## Crystals of four elements: density, formation energy, volume per atom and bulk modulus

Below are 16 crystals of four elements. The density, formation energy, volume per atom and bulk modulus shown for them are SevenNet-l3i5 results from SevenNet.

```
crystal,structure,density (g/cm³),formation energy (eV/atom),volume per atom (Å³),bulk modulus (GPa)
SrCaMg4Bi4,P2/m,5.53,-0.54,31.9,34
AlGaIn4As6,Cm,5.04,-0.30,27.6,54
ZnHgPb6S8,P2/m,6.70,-0.47,27.4,29
Al8Sb3AsP4,R3m,3.31,-0.38,24.5,60
Al10GaInAs12,Amm2,3.88,-0.47,24.1,63
MgZrZnRu,F-43m,6.85,-0.26,17.1,105
LiMn4CuS8,F-43m,3.90,-0.65,16.6,78
Hf4Al2CN,P-3m1,10.01,-0.92,16.5,141
HfTi2WSi4,Pm,7.74,-0.63,15.3,172
AlGaFePd,P4mm,8.15,-0.52,13.2,205
LuNbGe2O8,I-4m2,6.23,-2.30,12.0,188
Hf2Ta2NbC5,R-3m,12.28,-0.79,11.8,280
Zr2HfTi3H6,Pm,6.12,-0.41,11.5,125
Ti3V3Si2C4,P3m1,4.92,-0.75,11.3,200
Mg5ZnSi2O10,C2/m,3.44,-2.58,10.8,139
TiZn2GeO6,R3,5.62,-1.92,10.3,178
```

Put the volume per atom next to the bulk modulus. Where the volume per atom is larger, the bulk modulus is mostly lower. AlGaFePd and Mg5ZnSi2O10 break the pattern. The volume per atom of AlGaFePd is larger: 13.2 Å³ against 10.8 Å³. But its bulk modulus is higher: 205 GPa against 139 GPa. Hf2Ta2NbC5 has the highest bulk modulus here, 280 GPa. ZnHgPb6S8 has the lowest, 29 GPa. Take the 3 crystals that contain carbon as one group. Their bulk modulus averages 207 GPa. Everything else averages 110 GPa.